Calculations with LDA in GPAW gave the band gaps listed here for 9 crystals that contain indium. All structures had first been relaxed with PBEsol. The mean atomic mass was derived from the formula rather than computed.

| crystal | structure | mean atomic mass (u) | band gap (eV) |
|---|---|---|---|
| Ga5InAs4P2 | Pm | 68.76 | 0.438 |
| GaInTl2Se4 | I-42m | 113.65 | 0.283 |
| GaIn5Sb3As3 | Pm | 102.82 | 0.000 |
| Ga3InO6 | R3 | 42.00 | 2.131 |
| InCoAuBi | Pmn2_1 | 144.93 | 0.000 |
| Al3Ga2InAs6 | Cm | 65.40 | 0.688 |
| ScAlGaInS6 | Cm | 44.88 | 1.300 |
| In2GeSnO6 | R3 | 51.70 | 1.356 |
| ScInSeS | R3m | 67.70 | 0.000 |

On the whole, the mean atomic mass fell as the band gap rose, though not in every case. A counterexample was GaInTl2Se4 compared with ScInSeS. Its band gap of 0.283 eV exceeded the 0.000 eV of ScInSeS, but its mean atomic mass of 113.65 u was higher than the 67.70 u of ScInSeS. The calculations gave no answer on whether each of these crystals can be made. Some have been described only on paper.